All entries in the table below, the density of states near the Fermi level and maximum shift of a host atom of 13 point defects in crystals that contain tin, are results of calculations with PBEsol performed in VASP 6.6.1.

\begin{tabular}{lrrrr}
\hline
crystal & crystal structure & defect & DOS within 0.4 eV of the Fermi level (states/eV per atom) & max. shift of a host atom (Å) \\
\hline
Si4GeSn3 & R3m & Sn-on-Si antisite (site 4 of 4), cell of 32 atoms & 0.073 & 0.2 \\
Sn & diamond & O interstitial, cell of 33 atoms & 0.083 & 0.4 \\
SiGe2Sn & R3m & Ge-on-Si antisite (site 2 of 2), cell of 32 atoms & 0.090 & 0.0 \\
Si3GeSnC3 & Cm & Si-on-Ge antisite, cell of 32 atoms & 0.140 & 0.0 \\
Si9SnC2 & Cm & H interstitial, cell of 37 atoms & 0.154 & 0.9 \\
Si5Sn & P3m1 & H interstitial, cell of 37 atoms & 0.190 & 0.6 \\
Si3Sn2C & P3m1 & Si interstitial, cell of 25 atoms & 0.257 & 1.6 \\
Si4SnC & P3m1 & Sn-on-Si antisite (next to 1 Si and 3 Sn), −1.6\% biaxial strain in the (0001) plane, cell of 24 atoms & 0.271 & 0.3 \\
CdSnAsP & R3m & Cd vacancy, cell of 27 atoms & 0.288 & 0.6 \\
MnAuSn & half-Heusler & Au vacancy, cell of 23 atoms & 0.367 & 0.3 \\
CdAuSn2 & P-3m1 & Au-on-Sn antisite, cell of 36 atoms & 0.368 & 0.5 \\
Ni4CuAuSn2 & R-3m & Cu-on-Au antisite, cell of 32 atoms & 0.520 & 0.1 \\
Co3Sn2S2 & R-3m & Sn vacancy (6-fold site), cell of 27 atoms & 0.549 & 0.2 \\
\hline
\end{tabular}

The density of states near the Fermi level does not follow the maximum shift of a host atom in any recognisable way across this set. If we separate out the 3 crystals that contain germanium, their mean maximum shift of a host atom comes to 0.1 Å, while the rest average 0.6 Å.